The table lists 6 films with (100) faces. For each one it gives the density of states near the Fermi level and work function. All values were calculated with r2SCAN+SOC in the unnamed code. Structure relaxation was a separate step. It used another method, r2SCAN.

```
crystal	crystal structure	film	DOS within 0.2 eV of the Fermi level (states/eV per atom)	work function (eV)
ThAu2Si2(100)	I4/mmm	8.6 Å	0.46	4.4
RuB2(100)	Pmmn	18.5 Å	0.23	5.0
ThPt2B2C(100)	I4/mmm	3.8 Å	0.44	4.4
BaPtSi3(100)	I4mm	11.0 Å	0.39	3.6
Ta6Nb(100)	C2/m	15.4 Å	1.25	4.1
Hf2TiN3(100)	P2_1/m	16.2 Å	0.39	3.9
```

We find no clear link between work function and density of states near the Fermi level in this data.